We calculated the mean nearest-neighbour distance, density and effective electron mass for 15 crystals that contain strontium with PBE in GPAW, and the results are listed below. The mean atomic mass only depends on which atoms are in the formula, so it is not part of the calculated results.

| crystal | mean atomic mass (u) | mean nearest-neighbour distance (Å) | density (g/cm³) | electron mass (mₑ) |
|---|---|---|---|---|
| Ba2SrHf4SnO12 (I4/mmm) | 69 | 2.26 | 7.9 | 0.96 |
| BaSrZr2O6 (I-42m) | 50 | 2.23 | 5.7 | 0.69 |
| SrSn2PbO6 (Fm-3m) | 63 | 2.22 | 7.5 | 0.21 |
| SrSnO3 (cubic perovskite) | 51 | 2.22 | 6.1 | 0.19 |
| Sr2ZrPbO6 (C2/m) | 57 | 2.19 | 6.5 | 0.38 |
| SrSnO3 (P4/mbm) | 51 | 2.18 | 6.2 | 0.27 |
| SrSnO3 (Imma) | 51 | 2.17 | 6.2 | 0.35 |
| Sr2HfTiO6 (P4/mmm) | 50 | 2.16 | 6.2 | 0.67 |
| Sr2ZrTiO6 (Fm-3m) | 41 | 2.16 | 5.1 | 0.62 |
| Ba2SrHfTi2O9 (P3m1) | 52 | 2.15 | 6.4 | 0.70 |
| BaSrTi2O6 (P4/mmm) | 42 | 2.15 | 5.5 | 0.59 |
| SrCaHfGeO6 (F-43m) | 47 | 2.10 | 6.3 | 0.36 |
| BaSrTi2O6 (Pmm2) | 42 | 2.08 | 5.4 | 0.63 |
| SrWO4 (I4_1/a) | 56 | 1.93 | 6.1 | 2.64 |
| SrReH9 (P6_3/mmc) | 26 | 1.78 | 4.7 | 1.43 |

Of all the crystals in the table, Ba2SrHf4SnO12 has the highest density, 7.9 g/cm³, and SrReH9 has the lowest, 4.7 g/cm³. As a general tendency, the density is higher where the mean atomic mass is higher. Here is one case that does not fit: the mean atomic mass is 56 u for SrWO4 and 47 u for SrCaHfGeO6, while the density is 6.1 g/cm³ for SrWO4 and 6.3 g/cm³ for SrCaHfGeO6, so SrWO4 has the lower density of the two. You might expect the crystal with heavier atoms to be denser. For SrWO4 and SrCaHfGeO6 it goes the other way, because the atoms of SrWO4 take up more room (15.23 Å³ against 12.52 Å³). Density is simply mean atomic mass divided by volume per atom, so the volume wins here. On average, the density is 6.8 g/cm³ for the 5 crystals that contain tin and 5.8 g/cm³ for the remaining ones.